**Calculated volume per atom and density for crystals that contain mercury**

For 11 crystals that contain mercury we calculated the volume per atom and density with Stillinger-Weber in LAMMPS, and the results are gathered in the table below. Unlike the other columns, the mean atomic mass comes straight from the formula rather than from the calculations.

```
crystal       structure  mean atomic mass (u)  volume per atom (Å³)  density (g/cm³)
CdHg2Te3          I-4m2                   149                33.793             7.34
Hg2TeS               Cm                   140                29.032             8.02
Cd5Hg3Te8            Pm                   137                33.875             6.69
CdHg2Se3           Imm2                   125                27.992             7.42
ZnHgTeSe            R3m                   118                27.691             7.08
ZnHg2SeS2            P1                   102                24.276             6.95
CdHgS2             Ima2                    94                24.984             6.27
Zn2Cd2HgSe4S         Cm                    90                25.066             5.99
ZnCd2HgSe2S2        R3m                    89                25.088             5.90
ZnCdHg2S4         P-42m                    88                23.691             6.20
Cd2HgS3           I-4m2                    87                24.933             5.79
```

- The volume per atom ranges from 23.691 Å³ for ZnCdHg2S4 up to 33.875 Å³ for Cd5Hg3Te8.
- As a rule of thumb for this table, a higher mean atomic mass goes along with a larger volume per atom, though not in every case.
- ZnHg2SeS2 and ZnCd2HgSe2S2 break the pattern: ZnHg2SeS2 has the higher mean atomic mass of the two (102 u versus 89 u), and still its volume per atom (24.276 Å³) is smaller than that of ZnCd2HgSe2S2 (25.088 Å³).
- Taken as a group, the 4 crystals that contain tellurium have a mean volume per atom of 31.098 Å³, the others one of 25.147 Å³.